MACE-MPA-0+D3(BJ) calculations in MACE 0.3.16 supplied the mean nearest-neighbour distance and density of the 12 crystals that contain chlorine in the following table. Unlike the other quantities, the mean atomic mass requires no calculation beyond the formula.

\begin{tabular}{lrrrr}
\hline
crystal & structure & mean nearest-neighbour distance (Å) & density (g/cm³) & mean atomic mass (u) \\
\hline
CuCl2 & C2/m & 2.2780 & 3.38 & 45 \\
AsCl3 & R-3 & 2.2238 & 2.28 & 45 \\
K2BrCl & R-3m & 3.1875 & 2.42 & 48 \\
SrCl2 & fluorite & 3.0122 & 3.13 & 53 \\
ZrHfCl8 & P-1 & 2.3893 & 3.27 & 55 \\
ZrHfN2Cl2 & R3m & 2.3357 & 5.89 & 61 \\
Cs2InAgCl6 & Fm-3m & 2.8036 & 3.97 & 70 \\
Cs3ZnCl5 & I4/mcm & 2.8172 & 3.42 & 71 \\
AgCl & P6\_3/mmc & 2.6007 & 4.73 & 72 \\
CsSnBr2Cl & P4/mmm & 3.0684 & 3.98 & 89 \\
Cs2BrCl & P4/mmm & 3.6552 & 4.21 & 95 \\
CuAuICl & Pmm2 & 2.4934 & 6.75 & 106 \\
\hline
\end{tabular}

On the whole, the density is higher where the mean atomic mass is higher. CsSnBr2Cl and ZrHfN2Cl2 do not fit the pattern. With 89 u, CsSnBr2Cl has a higher mean atomic mass than ZrHfN2Cl2 with 61 u, yet the density of CsSnBr2Cl (3.98 g/cm³) is lower than that of ZrHfN2Cl2 (5.89 g/cm³). Density is mean atomic mass over volume per atom, so the larger volume per atom of CsSnBr2Cl (37.32 Å³ against 17.32 Å³ for ZrHfN2Cl2) accounts for its lower density, even though its atoms are heavier. Another exception is found for SrCl2 and CuCl2. The mean atomic mass of SrCl2 (53 u) is higher than that of CuCl2 (45 u), whereas the density of SrCl2, at 3.13 g/cm³, is lower than the 3.38 g/cm³ obtained for CuCl2. The volume per atom of SrCl2 is 28.05 Å³, while that of CuCl2 is 21.99 Å³. This difference outweighs the heavier atoms of SrCl2 and makes it the less dense crystal. The density ranges from 2.28 g/cm³ for AsCl3 to 6.75 g/cm³ for CuAuICl.